### Crystals of two elements: elastic constant C12 and product of resistivity and mean free path

For 17 crystals of two elements, we collect here the elastic constant C12 and product of resistivity and mean free path as obtained from r2SCAN calculations carried out in the unnamed plane-wave code. The mean atomic mass listed in the table follows from the formula alone and was not computed.

| crystal | C12 (GPa) | resistivity × mean free path (×10⁻¹⁶ Ω m²) | mean atomic mass (u) |
|---|---|---|---|
| YAu (CsCl type) | 75.39 | 12.21 | 143 |
| TaW2 (I4/mmm) | 182.24 | 10.20 | 183 |
| MoSi2 (I4/mmm) | 112.34 | 59.25 | 51 |
| YMg (CsCl type) | 35.52 | 11.72 | 57 |
| CaPd5 (P6/mmm) | 90.17 | 9.38 | 95 |
| CuRu3 (P-6m2) | 177.77 | 6.40 | 92 |
| AlRh (NiAs type) | 102.85 | 7.52 | 65 |
| PtSn2 (fluorite) | 84.60 | 14.61 | 144 |
| ZrRu (CsCl type) | 107.43 | 17.57 | 96 |
| VN (WC type) | 200.59 | 65.85 | 32 |
| LuAu (CsCl type) | 80.50 | 10.96 | 186 |
| AuPt (P4/mmm) | 158.72 | 8.10 | 196 |
| Nb2W3 (I4/mmm) | 168.01 | 8.65 | 147 |
| ZrAg (P4/nmm) | 92.22 | 13.36 | 100 |
| InSe (rock salt) | 52.27 | 10.83 | 97 |
| TaNb (CsCl type) | 151.50 | 4.12 | 137 |
| NbAs (NiAs type) | 109.57 | 24.74 | 84 |

Knowing the elastic constant C12 of a crystal in this set says little about its product of resistivity and mean free path. At one end of the range stands VN, with an elastic constant C12 of 200.59 GPa, and at the other YMg, with 35.52 GPa.